# A table of minimum direct gaps for crystals that contain phosphorus

I calculated the minimum direct gaps of 10 crystals that contain phosphorus with HISS, using the unnamed plane-wave code, and the values are collected below. The crystal structures had been relaxed with HSE06 before these calculations. Only the mean atomic mass is not a calculated quantity here, since it follows from the formula.

```json
[
  {"crystal": "Cd2SiSnP4", "structure": "I-4", "minimum direct gap (eV)": 2.393, "mean atomic mass (u)": 61.94},
  {"crystal": "Ca2PN3", "structure": "Cmce", "minimum direct gap (eV)": 4.608, "mean atomic mass (u)": 25.53},
  {"crystal": "InHgPSe", "structure": "R3m", "minimum direct gap (eV)": 0.938, "mean atomic mass (u)": 106.34},
  {"crystal": "ZnP2", "structure": "Pna2_1", "minimum direct gap (eV)": 2.888, "mean atomic mass (u)": 42.44},
  {"crystal": "MgZn2P2", "structure": "P-3m1", "minimum direct gap (eV)": 2.395, "mean atomic mass (u)": 43.40},
  {"crystal": "Sr2ZnAsP", "structure": "Cmc2_1", "minimum direct gap (eV)": 1.540, "mean atomic mass (u)": 69.30},
  {"crystal": "In4AsP3", "structure": "P3m1", "minimum direct gap (eV)": 1.407, "mean atomic mass (u)": 78.39},
  {"crystal": "Al2Ga3SbP4", "structure": "R3m", "minimum direct gap (eV)": 1.056, "mean atomic mass (u)": 50.88},
  {"crystal": "ZnAlPS", "structure": "R3m", "minimum direct gap (eV)": 3.558, "mean atomic mass (u)": 38.85},
  {"crystal": "AlGa4P4N", "structure": "R3m", "minimum direct gap (eV)": 1.377, "mean atomic mass (u)": 44.38}
]
```

Most crystals with a larger minimum direct gap have a lower mean atomic mass. Cd2SiSnP4 and AlGa4P4N go against this. Cd2SiSnP4 has the larger minimum direct gap of the two (2.393 eV against 1.377 eV), but its mean atomic mass of 61.94 u is higher than the 44.38 u of AlGa4P4N. Sr2ZnAsP likewise does not follow the tendency when compared with Al2Ga3SbP4. Its minimum direct gap is larger (1.540 eV versus 1.056 eV), but its mean atomic mass is higher (69.30 u versus 50.88 u). Ca2PN3 has the largest minimum direct gap in the table (4.608 eV), and InHgPSe has the smallest minimum direct gap (0.938 eV).